The table lists effective hole mass and effective electron mass for 10 crystals of two elements, calculated with GLLB-SC in GPAW. These calculations use structures previously relaxed with PBEsol. Mean atomic mass comes from the formula alone, not from the calculations.

| crystal | mean atomic mass (u) | hole mass (mₑ) | electron mass (mₑ) |
|---|---|---|---|
| CaF2 (fluorite) | 26 | 2.5 | 0.618 |
| ZnF2 (P3_121) | 34 | 2.7 | 0.616 |
| SiO2 (rutile) | 20 | 1.3 | 0.453 |
| CaS (rock salt) | 36 | 0.6 | 0.434 |
| Li3P (P6/mmm) | 13 | 0.8 | 0.433 |
| CaBr2 (Pnnm) | 67 | 1.0 | 0.362 |
| SiGe (I-4m2) | 50 | 0.2 | 0.270 |
| Cs3Bi (Fm-3m) | 152 | 0.9 | 0.200 |
| GaAs (wurtzite) | 72 | 0.1 | 0.049 |
| GaAs (zinc blende) | 72 | 0.1 | 0.039 |

CaF2 has the largest effective electron mass (0.618 mₑ), GaAs (zinc blende) the smallest (0.039 mₑ). The effective hole mass and the effective electron mass tend to rise together, with some exceptions. The comparison between CaBr2 and CaS breaks the pattern. The effective hole mass is 1.0 mₑ for CaBr2 and 0.6 mₑ for CaS, but the effective electron mass of CaBr2, 0.362 mₑ, is smaller than the 0.434 mₑ found for CaS. The 3 crystals that contain calcium have a mean effective electron mass of 0.471 mₑ. The others average 0.294 mₑ.